**The maximum shift of a host atom and density of states near the Fermi level of point defects in crystals that contain palladium**

Listed below are 9 point defects in crystals that contain palladium with their maximum shift of a host atom and density of states near the Fermi level, each worked out in the unnamed code with r2SCAN.

```
crystal   crystal structure                                                       defect  max. shift of a host atom (Å)  DOS within 0.4 eV of the Fermi level (states/eV per atom)
Mg4Pd3                  R-3  Pd-on-Mg antisite (next to 7 Mg and 7 Pd), cell of 28 atoms                           0.17                                                       0.38
HfPd3              P6_3/mmc                   Hf vacancy (site 2 of 2), cell of 31 atoms                           0.08                                                       0.30
PdPtGe                   Pm                   Pt vacancy (site 2 of 3), cell of 26 atoms                           0.30                                                       0.24
Cd3Pd            Cu3Au type                            Cd interstitial, cell of 33 atoms                           0.55                                                       0.28
ScPd6Sb              P4/mmm                             O interstitial, cell of 33 atoms                           0.34                                                       0.40
MnPd5Si              P4/mmm                  Pd vacancy (11-fold site), cell of 27 atoms                           0.08                                                       0.34
PdPt3Si4                 Pm            Pd-on-Si antisite (site 3 of 4), cell of 32 atoms                           0.31                                                       0.20
CoPdO2                 R-3m                                  O vacancy, cell of 27 atoms                           0.23                                                       0.22
Pd2Te3                  R-3                             N interstitial, cell of 41 atoms                           0.34                                                       0.47
```

Sorting by density of states near the Fermi level leaves the maximum shift of a host atom scattered without a clear pattern.